For 6 crystals that contain hydrogen, the band gaps were calculated with rev-vdW-DF2, using VASP 6.6.1, and the results are collected in the following table. These calculations start from structures that had already been relaxed with r2SCAN+D3(BJ). The column of mean atomic mass is obtained from the formula of each crystal rather than from the calculations.

```
crystal              band gap (eV)  mean atomic mass (u)
H9C14NO (P2_1/c)              0.49                   8.3
H7C14N2F (P-1)                0.23                   9.3
H7C14N2Cl (P-1)               0.15                   9.9
NiH12C12N2Cl4 (P-1)           0.61                  12.4
PdH12C12N2Cl4 (P-1)           1.14                  14.0
PtH12C12N2Cl4 (P-1)           0.85                  16.8
```

The band gap ranges from 0.15 eV for H7C14N2Cl to 1.14 eV for PdH12C12N2Cl4. In general, the band gap increases with the mean atomic mass, although the correspondence is not strict. H7C14N2Cl departs from this tendency. Its mean atomic mass is higher than that of H9C14NO (9.9 u against 8.3 u), yet its band gap is smaller (0.15 eV against 0.49 eV). In the series NiH12C12N2Cl4 0.61 eV, PdH12C12N2Cl4 1.14 eV, PtH12C12N2Cl4 0.85 eV, a single element is replaced by the next one down its group, but the band gap neither rises nor falls consistently.